# Computed density of states near the Fermi level and density of crystals of space group R3m

Here are 15 crystals of space group R3m with their density of states near the Fermi level and density. None of these numbers were measured. They come from PBEsol calculations run in VASP.

| crystal | DOS within 0.2 eV of the Fermi level (states/eV per atom) | density (g/cm³) |
|---|---|---|
| HfTiCO | 0.349 | 9.68 |
| Ge2C3 | 0.131 | 5.46 |
| Fe2BiPO6 | 0.359 | 6.20 |
| AlCoCu2 | 0.692 | 7.49 |
| AlCuBrN | 0.387 | 4.67 |
| Li4NiHg2Sn | 0.335 | 7.83 |
| Li3Ti2Ir3B | 0.647 | 10.31 |
| Si8GeC | 0.092 | 2.81 |
| BiTe3 | 0.692 | 7.80 |
| Al2Cu2Ag | 0.307 | 6.82 |
| ZrHf4CN4 | 0.290 | 12.49 |
| GeSnPb3C3 | 0.381 | 8.56 |
| MgCuO2 | 0.747 | 4.32 |
| MgPbSeC | 0.264 | 5.90 |
| In2NiCu2Ag3 | 0.304 | 9.85 |

At the top for density stands ZrHf4CN4, with 12.49 g/cm³. At the bottom stands Si8GeC, with 2.81 g/cm³. In this set, the density of states near the Fermi level does not track the density. The two seem unrelated. Similar density does not mean similar density of states near the Fermi level. Li4NiHg2Sn and BiTe3 show this, with a density of 7.83 g/cm³ and 7.80 g/cm³ but a density of states near the Fermi level of 0.335 states/eV per atom and 0.692 states/eV per atom.